## Table of band gap, volume per atom and density for a set of crystals of space group P3m1

The following table gives calculated values for 12 crystals of space group P3m1. The band gap, volume per atom and density were computed with vdW-DF3-opt1, and all runs were performed with Quantum ESPRESSO.

```
crystal   band gap (eV)  volume per atom (Å³)  density (g/cm³)
Al2PN             0.000                 15.17              2.7
CaMg2AsP          1.272                 22.02              2.9
BaMg2AsP          1.066                 25.60              3.8
LiAlTe2           0.568                 26.23              4.6
MgZrN2            2.210                 12.62              4.7
AgGaS2            0.681                 18.64              5.4
PTeI              0.773                 29.12              5.4
Cd2HgS3           0.270                 25.24              5.7
AlAgTe2           0.000                 26.60              6.1
Cd2HgSe3          0.000                 28.53              6.4
Cd2HgTe3          0.000                 34.72              6.4
BiTeI             1.117                 37.33              6.9
```

Among all entries, the density is highest for BiTeI, with 6.9 g/cm³, and lowest for Al2PN, with 2.7 g/cm³. Crystals with a higher density tend to have a larger volume per atom as well, although the relation is not strict. MgZrN2 and CaMg2AsP form an exception: the higher density belongs to MgZrN2 (4.7 g/cm³, compared with 2.9 g/cm³), whereas its volume per atom (12.62 Å³) is smaller than that of CaMg2AsP (22.02 Å³). A similar departure is observed when AgGaS2 is compared with BaMg2AsP. The density is higher for AgGaS2 (5.4 g/cm³) than for BaMg2AsP (3.8 g/cm³), whereas the volume per atom of AgGaS2 (18.64 Å³) is smaller than that of BaMg2AsP (25.60 Å³). Throughout, the density is computed from the mean atomic mass and the volume per atom: the former, in u, is divided by the latter, in Å³, and the quotient is multiplied by 1.6605 to yield g/cm³. Averaged over the 4 crystals that contain phosphorus, the density is 3.7 g/cm³. For the remaining crystals the mean is 5.8 g/cm³.